Layer spacing, mean nearest-neighbour distance, interlayer binding energy and band gap of sheets that contain gallium

Here the layer spacing, mean nearest-neighbour distance, interlayer binding energy and band gap of 9 sheets that contain gallium are shown. Each value was calculated in VASP, with PBE+D3(BJ) as the method.

| crystal | form | layer spacing (Å) | mean nearest-neighbour distance (Å) | binding energy of the two layers (J/m²) | band gap (eV) |
|---|---|---|---|---|---|
| Ga2SeS | parallel, S over a hollow | 7.8578 | 2.4099 | 0.288 | 1.72 |
| Ga2TeSe | turned 180°, Te over a hollow | 8.0512 | 2.5141 | 0.307 | 0.89 |
| GaInSe2 | parallel, Se over Ga | 8.1730 | 2.5728 | 0.293 | 1.01 |
| GaTe | parallel, Te over Ga | 8.2860 | 2.5611 | 0.308 | 0.87 |
| GaInTeSe | parallel, Te over In | 8.3158 | 2.6473 | 0.300 | 1.01 |
| ScGaS3 | parallel, S over a deeper S | 9.0419 | 2.3398 | 0.330 | 0.00 |
| GaInTe2 | parallel, Te over Te | 9.3937 | 2.6964 | 0.183 | 1.07 |
| GaSbTeSe2 | turned 180°, Se over Sb | 9.5225 | 2.7623 | 0.440 | 0.00 |
| GaCBr | parallel, Br over C | 10.1894 | 2.0731 | 0.288 | 0.00 |

Of all crystals in the table, GaSbTeSe2 has the highest interlayer binding energy, 0.440 J/m², while GaInTe2 has the lowest interlayer binding energy, 0.183 J/m². A larger band gap mostly goes with a lower interlayer binding energy in this table, but not in every case. The trend does not hold everywhere. Compared with GaCBr, Ga2TeSe has a larger band gap (0.89 eV against 0.00 eV), but its interlayer binding energy is higher (0.307 J/m² against 0.288 J/m²). For the 3 crystals that contain indium, the interlayer binding energy averages 0.259 J/m². The remaining crystals average 0.327 J/m².